Calculations with PET-MAD-S 1.6 in UPET 0.3.1 were carried out for 13 crystals that contain tantalum, and the resulting volume per atom and density are tabulated below. The mean atomic mass is not a result of the calculations but follows directly from the chemical formula.

| crystal | structure | volume per atom (Å³) | density (g/cm³) | mean atomic mass (u) |
|---|---|---|---|---|
| TaSi3Ge3C | Cm | 18.87 | 5.45 | 61.89 |
| TiTaWC3 | P3m1 | 10.54 | 11.78 | 74.78 |
| TaMo3 | Fm-3m | 16.18 | 12.03 | 117.20 |
| TiTa | P-6m2 | 17.96 | 10.58 | 114.41 |
| LiTaS3 | R3c | 18.97 | 4.97 | 56.81 |
| ZrTaSi2 | Cmmm | 16.98 | 8.03 | 82.09 |
| TaNbN2 | P321 | 11.47 | 10.92 | 75.47 |
| TaAg | P4/nmm | 17.60 | 13.63 | 144.41 |
| TaNb3Ge2Se2 | C2 | 17.58 | 9.01 | 95.36 |
| Ta2Pb2O7 | Fd-3m | 14.01 | 9.57 | 80.75 |
| HfTi2TaSi4 | Pmmm | 15.50 | 7.60 | 70.94 |
| Ta2MoO8 | Cmm2 | 13.83 | 6.40 | 53.26 |
| Ta3Nb | Fm-3m | 18.18 | 14.51 | 158.94 |

Of the crystals listed, LiTaS3 has the largest volume per atom (18.97 Å³), while TiTaWC3 has the smallest volume per atom (10.54 Å³). If the crystals are sorted by volume per atom, the values of mean atomic mass show no recognisable trend. A similar volume per atom does not guarantee a similar mean atomic mass. For TaAg and TaNb3Ge2Se2, the volume per atom is 17.60 Å³ and 17.58 Å³, but the mean atomic mass is 144.41 u and 95.36 u.